Point defects in crystals that contain oxygen compared by substitution energy and distance to the site's neighbours

Below you will find 12 point defects in crystals that contain oxygen, each with its substitution energy and distance to the site's neighbours. These numbers were calculated, not measured: the method is PET-OMAD-S, and the program is UPET 0.3.1.

\begin{tabular}{lrrrr}
\hline
crystal & crystal structure & defect & substitution energy (eV) & mean distance to neighbours (Å) \\
\hline
NaIO4 & I4\_1/a & Ca-doped, cell of 24 atoms & -3.848 & 2.4690 \\
Ag2SeO4 & Fddd & Li-doped, cell of 28 atoms & -3.368 & 2.3963 \\
SnO2 & P4\_2/mnm & Y-doped, cell of 24 atoms & -2.808 & 2.1980 \\
HfWO5 & Pmma & Ta-doped, cell of 28 atoms & -1.104 & 1.9606 \\
Ta2O2F3 & C2/c & Nb-doped, cell of 28 atoms & -0.245 & 2.0905 \\
TiIrO4 & Cmmm & Rh-doped, cell of 24 atoms & -0.167 & 1.9791 \\
SrCu2O3 & Pmmn & La-doped, cell of 48 atoms & -0.007 & 2.5904 \\
SrNb3O6 & R3m & Ba-doped, cell of 70 atoms & 0.391 & 2.6982 \\
ScInCu2O4 & P-3m1 & Zr-doped, cell of 32 atoms & 0.575 & 2.1141 \\
TaNbO5 & Pm & Mo-doped, cell of 28 atoms & 3.430 & 1.9393 \\
SrSiO3 & cubic perovskite & Na-doped, cell of 40 atoms & 3.553 & 2.5758 \\
CaCuO2 & P4/mmm & Ag-doped, cell of 32 atoms & 6.588 & 2.5957 \\
\hline
\end{tabular}

Of all the crystals in the table, Ba-doped SrNb3O6 has the largest distance to the site's neighbours, 2.6982 Å, and Mo-doped TaNbO5 has the smallest, 1.9393 Å. For this set of crystals, there is no clear link between the distance to the site's neighbours and the substitution energy. The crystals that contain strontium, 3 in all, have a mean distance to the site's neighbours of 2.6215 Å, while the other crystals have a mean of 2.1936 Å. Ta-doped HfWO5 and Mo-doped TaNbO5 are close in distance to the site's neighbours, 1.9606 Å against 1.9393 Å, yet they differ clearly in substitution energy, -1.104 eV against 3.430 eV. A quick note on the defects: they are neutral, and the energies refer to atoms exchanged with the pure elements.